Listed below are 7 crystals that contain nickel with their volume per atom, formation energy, bulk modulus and Young's modulus, calculated in MACE 0.3.16 at the MACE-MPA-0 level.

```
crystal        structure  volume per atom (Å³)  formation energy (eV/atom)  bulk modulus (GPa)  Young's modulus (GPa)
ZnCd2NiSe4            Pm                 25.54                       −0.44                46.7                  37.63
Ni3Ag2Sn2           C2/m                 17.68                        0.04                73.4                  59.31
CoNiRuSi6           P3m1                 13.82                       −0.39               167.7                  94.56
Ti3Co2NiSi2Ge         Pm                 13.32                       −0.74               181.3                 204.86
Co6NiRuSi16        Fm-3m                 13.25                       −0.44               179.6                 144.60
Al2Ni7Ge2          P-6m2                 12.48                       −0.36               155.3                 151.89
FeCoNi2           P4/mmm                 11.22                       −0.05               198.9                 252.46
```

In the table, the Young's modulus of FeCoNi2 (252.46 GPa) is the highest, and that of ZnCd2NiSe4 (37.63 GPa) the lowest. Across the table, the Young's modulus mostly increases with the bulk modulus.

CoNiRuSi6 and Al2Ni7Ge2 depart from this tendency. The bulk modulus of CoNiRuSi6 is higher (167.7 GPa against 155.3 GPa), but its Young's modulus is lower (94.56 GPa against 151.89 GPa). Averaged over the 4 crystals that contain cobalt, the Young's modulus is 174.12 GPa. For the remaining crystals it is 82.94 GPa.